# Calculated formation energy, lattice parameter a and density of states near the Fermi level of crystals of space group P-3m1 that contain germanium

We collect here the formation energy, lattice parameter a and density of states near the Fermi level of 8 crystals of space group P-3m1 that contain germanium. LDA calculations in VASP 6.6.1 provide every value.

| crystal | formation energy (eV/atom) | a (Å) | DOS within 0.2 eV of the Fermi level (states/eV per atom) |
|---|---|---|---|
| Ga2Ge2S5 | -0.517 | 3.592 | 0.133 |
| Ga2Ge2Se5 | -0.348 | 3.762 | 0.216 |
| Co2NiGe6 | -0.258 | 3.944 | 0.299 |
| Ge2SnTe2Se | -0.190 | 4.153 | 0.033 |
| Al2PdGe2 | -0.141 | 4.051 | 0.332 |
| Ta2NbGe3 | -0.031 | 3.654 | 0.649 |
| Ta3SiGe2 | -0.008 | 3.624 | 0.668 |
| Ge2P2Te | 0.097 | 3.577 | 0.417 |

The table shows a tendency for the formation energy to increase along with the density of states near the Fermi level. Ga2Ge2Se5 and Ge2SnTe2Se run against this trend: Ga2Ge2Se5 has the higher density of states near the Fermi level (0.216 states/eV per atom against 0.033 states/eV per atom), yet its formation energy is lower, -0.348 eV/atom against -0.190 eV/atom. At the top of the range in density of states near the Fermi level stands Ta3SiGe2 with 0.668 states/eV per atom. At the bottom stands Ge2SnTe2Se with 0.033 states/eV per atom.